For this exercise I calculated the density and mean nearest-neighbour distance of 12 crystals of four elements with SevenNet-0+D3(BJ), running SevenNet 0.13.0, and collected the results in the table below. The mean atomic mass in the table is not a result of the calculations. It follows from the formula alone.

```
crystal              mean atomic mass (u)  density (g/cm³)  mean nearest-neighbour distance (Å)
Li8SiGeO8 (Amm2)                     15.8             2.84                                1.808
Si4SN4O (Cm)                         21.6             2.89                                1.737
YAlSi2O7 (C2/m)                      25.8             3.89                                1.705
Li2ScRhO4 (P-3m1)                    28.2             3.81                                1.866
MgZnGe2O6 (R3)                       33.1             5.49                                1.910
LaY2ScO6 (R3)                        45.8             5.21                                2.196
GaInCu2O4 (P-3m1)                    47.0             6.24                                1.913
Ca2SnPbO6 (C2/m)                     50.2             6.19                                2.135
LiTa2CuO6 (R-3)                      52.8             8.03                                1.995
BaZr2PbO6 (P4/mmm)                   62.3             6.94                                2.273
Cs2AgBiBr6 (I4/mmm)                 106.2             4.88                                3.044
PrBiTe2Cl2 (P4mm)                   112.7             6.67                                2.912
```

A larger mean nearest-neighbour distance tends to come with a higher mean atomic mass here, although the pattern is not strict. Among the exceptions I count Li8SiGeO8 and YAlSi2O7. Here the crystal with the larger mean nearest-neighbour distance, Li8SiGeO8 (1.808 Å against 1.705 Å), has the lower mean atomic mass (15.8 u against 25.8 u). The mean nearest-neighbour distance ranges from 1.705 Å for YAlSi2O7 up to 3.044 Å for Cs2AgBiBr6.